# The formation energy, volume per atom and minimum direct gap of crystals of four elements

This table gives the formation energy, volume per atom and minimum direct gap for 7 crystals of four elements. The values come from calculations with PW91, done in VASP.

```
crystal    structure  formation energy (eV/atom)  volume per atom (Å³)  minimum direct gap (eV)
Zn2CdHgS4       P3m1                     -0.5738                 23.27                     0.61
TiSnPb2O6       Pmm2                     -1.9186                 13.76                     1.92
ScTaPb2O6      Fm-3m                     -2.4585                 13.70                     2.59
ZrTiPb2O6       Pmm2                     -2.4867                 14.26                     2.35
BaSnB2O6         R-3                     -2.5016                 13.28                     3.90
CaSnB2O6         R-3                     -2.5223                 11.35                     4.05
Ca2TiSiO6      Fm-3m                     -3.0889                 10.45                     2.41
```

Most crystals with a larger minimum direct gap have a smaller volume per atom. The rule is not strict. BaSnB2O6 and Ca2TiSiO6 go against this tendency. The minimum direct gap of BaSnB2O6 is larger, 3.90 eV against 2.41 eV. Yet its volume per atom is larger, 13.28 Å³ against 10.45 Å³.